Calculated values of the band gaps follow for 8 crystals that contain mercury. The method is G0W0@PBE, and the program is VASP. The structures used here are those relaxed with PBEsol. Unlike the other columns, the mean atomic mass is fixed by the chemical formula.

\begin{tabular}{lrr}
\hline
crystal & mean atomic mass (u) & band gap (eV) \\
\hline
HgPtF6 (R-3m) & 63.7 & 3.75 \\
ZnHgPI (Pmm2) & 106.0 & 2.04 \\
Mg3HgSe2S2 (P3m1) & 61.9 & 1.95 \\
MgHgSe2 (P-4m2) & 95.7 & 1.25 \\
In2HgSe4 (I-4) & 106.6 & 1.22 \\
MgHgTe2 (R3m) & 120.0 & 0.83 \\
MgHgSe2 (P3m1) & 95.7 & 0.82 \\
HgZnTe2 (P-4m2) & 130.3 & 0.68 \\
\hline
\end{tabular}

In the table, HgPtF6 has the largest band gap, at 3.75 eV, and HgZnTe2 has the smallest band gap, at 0.68 eV. A higher mean atomic mass generally goes with a smaller band gap. In2HgSe4 and MgHgSe2 (P3m1) run against this tendency. In2HgSe4 has the higher mean atomic mass, 106.6 u against 95.7 u, but its band gap, 1.22 eV, is larger than the 0.82 eV of MgHgSe2 (P3m1).